### Distance to the site's neighbours and change in volume per atom across point defects in crystals that contain antimony

What this table holds is the distance to the site's neighbours and change in volume per atom of 9 point defects in crystals that contain antimony. None of it is measured: every value comes from PBE calculations run in VASP 6.6.1.

```
crystal     crystal structure                      defect  mean distance to neighbours (Å)  change in volume (%)
Ga4SbP3                 P-43m  Ge-doped, cell of 32 atoms                             2.47                   0.8
In4SbAsP2                 R3m  Al-doped, cell of 32 atoms                             2.55                  -1.4
In2SbP                  P-4m2                      25% Sn                             2.77                   2.0
ZrCdSb2                  P3m1                      25% Cu                             2.70                  -3.8
RuSb2                    Pnnm                    12.5% Sn                             2.92                   0.5
Y2Pt2BiSb                 R3m  Si-doped, cell of 24 atoms                             2.74                  -1.1
OsSb2                    Pnnm  Si-doped, cell of 24 atoms                             2.80                  -1.5
Al2GaInSb4                 Pm  Hg-doped, cell of 32 atoms                             2.81                   0.8
GaInSbAs                  R3m  Se-doped, cell of 28 atoms                             2.78                   1.5
```

If you run down the column, In2SbP with 25% Sn has the largest change in volume per atom at 2.0 %, and ZrCdSb2 with 25% Cu has the smallest at -3.8 %. As far as this table goes, the change in volume per atom and the distance to the site's neighbours have no clear connection. Averaged over the 3 crystals that contain gallium, the change in volume per atom is 1.0 %. For the remaining ones it is -0.9 %.